Data brief on crystals with the rock-salt structure: Debye temperature and lattice parameter a

For 14 crystals with the rock-salt structure, I give the Debye temperature and lattice parameter a below. These are calculated values, obtained with PET-OMAD-S as implemented in UPET.

```
crystal  elastic Debye temperature (K)   a (Å)
TlI                                 92  6.8724
CsH                                142  6.2532
GeC                                687  4.3390
KH                                 313  5.6065
ZrP                                412  5.2334
LuS                                234  5.3144
VC                                 873  4.1165
KF                                 329  5.3091
LaS                                260  5.8240
CsF                                170  5.9458
CsCl                               134  6.8890
AgCl                               145  5.4459
LiH                               1096  3.9665
LiCl                               427  5.0641
```

Of all entries, LiH shows the highest Debye temperature, 1096 K. At the other end is TlI, with 92 K. Where the Debye temperature is higher, the lattice parameter a is usually smaller. I note an exception in KH and LuS. The Debye temperature is 313 K for KH and 234 K for LuS, and the lattice parameter a is 5.6065 Å and 5.3144 Å, so the lattice parameter a of KH is larger. Averaged over the 3 crystals that contain caesium, the Debye temperature is 149 K, against 443 K for the rest.